The maximum zone-centre phonon frequency without LO shift and volume per atom of crystals of four elements

We look at the maximum zone-centre phonon frequency without LO shift and volume per atom of 12 crystals of four elements. The numbers are calculated, not measured. The method is PBEsol, and the program is VASP 6.6.1.

| crystal | max. phonon at Γ, no LO shift (cm⁻¹) | volume per atom (Å³) |
|---|---|---|
| LiNb2HO6 (R3) | 1231.2 | 9.606 |
| Sc2TaNbO8 (P2) | 814.3 | 11.567 |
| SrLiAlF6 (P312) | 582.4 | 12.700 |
| Ba2HfTiO6 (Amm2) | 708.3 | 13.703 |
| GaInBi2O6 (P-6m2) | 664.4 | 14.351 |
| Co2SbAsSe2 (P2_1) | 302.1 | 16.359 |
| Li2ZnCdP2 (R3m) | 391.8 | 16.820 |
| CsKMnH6 (F-43m) | 1687.0 | 17.174 |
| LuCuIN (P3m1) | 577.9 | 19.337 |
| CdCu2SiSe4 (I-42m) | 401.6 | 22.003 |
| Cd3HgSe2S2 (Pmm2) | 269.2 | 26.652 |
| Ba2SrPbO (P4/mmm) | 202.9 | 30.725 |

Crystals with a larger volume per atom mostly have a lower maximum zone-centre phonon frequency without LO shift. This is a tendency, not a strict rule. One exception is CsKMnH6 against SrLiAlF6. CsKMnH6 has the larger volume per atom (17.174 Å³ against 12.700 Å³). Yet its maximum zone-centre phonon frequency without LO shift is higher: 1687.0 cm⁻¹ against 582.4 cm⁻¹.

The largest volume per atom in the table is that of Ba2SrPbO. The smallest is that of LiNb2HO6. Consider the 3 crystals that contain lithium. Their volume per atom averages 13.042 Å³. For all other crystals, the average is 19.097 Å³.